Calculated formation energy, lattice parameter a and elastic constant C11 for a set of crystals with the spinel structure

The formation energy, lattice parameter a and elastic constant C11 of 12 crystals with the spinel structure were determined by PET-OMat-S calculations in UPET and are presented below.

\begin{tabular}{lrrr}
\hline
crystal & formation energy (eV/atom) & a (Å) & C11 (GPa) \\
\hline
Cr2NiSe4 & -0.4495 & 10.2964 & 108.5 \\
Cr2CdS4 & -0.7147 & 10.3174 & 97.0 \\
Al2CdS4 & -0.9599 & 10.3689 & 98.7 \\
Ga2CdS4 & -0.5668 & 10.5272 & 81.7 \\
In2NiS4 & -0.4052 & 10.5436 & 101.3 \\
Co2NiTe4 & -0.2118 & 10.5902 & 135.7 \\
CaAl2S4 & -1.2559 & 10.6054 & 75.6 \\
ZnIn2S4 & -0.6240 & 10.7401 & 90.4 \\
Cr2CdSe4 & -0.5656 & 10.8649 & 88.5 \\
ZnCo2Te4 & -0.2120 & 10.9856 & 91.7 \\
In2CdS4 & -0.6084 & 11.0214 & 78.0 \\
In2CdSe4 & -0.5430 & 11.5819 & 60.5 \\
\hline
\end{tabular}

Among the crystals considered, Co2NiTe4 has the highest elastic constant C11 (135.7 GPa), while In2CdSe4 has the lowest (60.5 GPa). In general, the lattice parameter a is smaller where the elastic constant C11 is higher, although the relation is not strict. One departure from the trend concerns Co2NiTe4 and Cr2CdS4: the elastic constant C11 of Co2NiTe4 is higher (135.7 GPa versus 97.0 GPa), yet its lattice parameter a (10.5902 Å) is larger than that of Cr2CdS4 (10.3174 Å). For the 3 entries that contain nickel, the mean elastic constant C11 amounts to 115.2 GPa, as against 84.7 GPa for the rest.